This table covers 11 crystals of space group Fm-3m. It gives their volume per atom, maximum atomic spin moment and density, calculated with PBEsol. The program was GPAW 26.7.0. Unlike the other columns, the mean atomic mass follows from the formula.

\begin{tabular}{lrrrr}
\hline
crystal & volume per atom (Å³) & max. spin moment of an atom (μB) & density (g/cm³) & mean atomic mass (u) \\
\hline
Fe2SnPbO6 & 11.09 & 2.676 & 7.99 & 53.36 \\
Sr2NiWO6 & 12.05 & 1.607 & 7.08 & 51.38 \\
Ba2TaRuO6 & 13.10 & 0.733 & 8.27 & 65.27 \\
Sr2FeBiO6 & 13.36 & 2.475 & 6.66 & 53.61 \\
Ba2FePbO6 & 13.77 & 2.755 & 7.64 & 63.37 \\
Cs2NaNiF6 & 15.88 & 0.804 & 4.83 & 46.15 \\
HfVF6 & 16.61 & 2.523 & 4.29 & 42.93 \\
Li6CoCl8 & 17.36 & 2.421 & 2.45 & 25.61 \\
VInTl2F6 & 17.60 & 1.787 & 6.50 & 68.85 \\
CeTl3F6 & 22.41 & 0.630 & 6.42 & 86.72 \\
K3MoCl6 & 29.61 & 2.282 & 2.39 & 42.59 \\
\hline
\end{tabular}

Of all entries, K3MoCl6 has the largest volume per atom: 29.61 Å³. At the other end is Fe2SnPbO6, with 11.09 Å³. In most cases a higher density goes with a smaller volume per atom. This is a tendency, not a law. An exception: VInTl2F6 has a higher density than Cs2NaNiF6 (6.50 g/cm³ against 4.83 g/cm³). Its volume per atom is larger all the same (17.60 Å³ against 15.88 Å³). VInTl2F6 has the larger volume per atom, yet it is denser than Cs2NaNiF6. The reason is atomic mass. The mean atomic mass is 68.85 u for VInTl2F6 and 46.15 u for Cs2NaNiF6. Density is mean atomic mass over volume per atom, so the heavier atoms decide it. Crystals that contain oxygen: 5 entries, mean volume per atom 12.67 Å³. All others: mean volume per atom 19.91 Å³.